# Results for point defects in crystals that contain titanium: maximum atomic spin moment, distance to the site's neighbours and change in volume per atom

For each of 12 point defects in crystals that contain titanium, the table lists the maximum atomic spin moment, distance to the site's neighbours and change in volume per atom. These are computed values, obtained with PBEsol as implemented in the unnamed plane-wave code.

```
crystal	crystal structure	defect	max. spin moment of an atom (μB)	mean distance to neighbours (Å)	change in volume (%)
TiSi2O6	C222	16.7% N	0.48	1.6831	2.4
Zr3TiO8	P-43m	3.12% N	0.39	1.8725	0.3
HfTi3O8	Cm	4.17% N	0.49	1.9204	0.4
Ti5VO10	Amm2	5% N	1.53	1.9695	-0.9
HfTiO4	P2_1	12.5% Nb	0.13	2.0525	0.8
ZrTi3CrN5	I4mm	16.7% Sn	2.01	2.1752	4.0
TiTaCo8Cu2	R3m	12.5% Au	1.10	2.4911	6.1
Ti2NbSi2	P4/mbm	Mn-doped, cell of 30 atoms	1.84	2.5186	-1.0
TiAlRu2	Heusler	Mn-doped, cell of 32 atoms	2.42	2.5654	-0.8
TiFe2Sn	Heusler	25% Co	0.70	2.5857	0.6
TiPt3	Cu3Au type	Mn-doped, cell of 32 atoms	2.49	2.7154	-0.7
Ti3Al8W	Amm2	Mn-doped, cell of 36 atoms	2.65	2.7662	-0.8
```

No crystal in the table exceeds the maximum atomic spin moment of Mn-doped Ti3Al8W, which is 2.65 μB, and none falls below that of HfTiO4 with 12.5% Nb, which is 0.13 μB. On the whole, a larger distance to the site's neighbours goes together with a larger maximum atomic spin moment in this table.

Compare TiFe2Sn with 25% Co with ZrTi3CrN5 with 16.7% Sn. The distance to the site's neighbours of TiFe2Sn with 25% Co is larger (2.5857 Å against 2.1752 Å), while its maximum atomic spin moment is smaller (0.70 μB against 2.01 μB), contrary to the tendency. Another such case is HfTiO4 with 12.5% Nb compared with TiSi2O6 with 16.7% N. The distance to the site's neighbours of HfTiO4 with 12.5% Nb, 2.0525 Å, is larger than the 1.6831 Å found for TiSi2O6 with 16.7% N, yet the maximum atomic spin moment of HfTiO4 with 12.5% Nb (0.13 μB) is smaller than that of TiSi2O6 with 16.7% N (0.48 μB).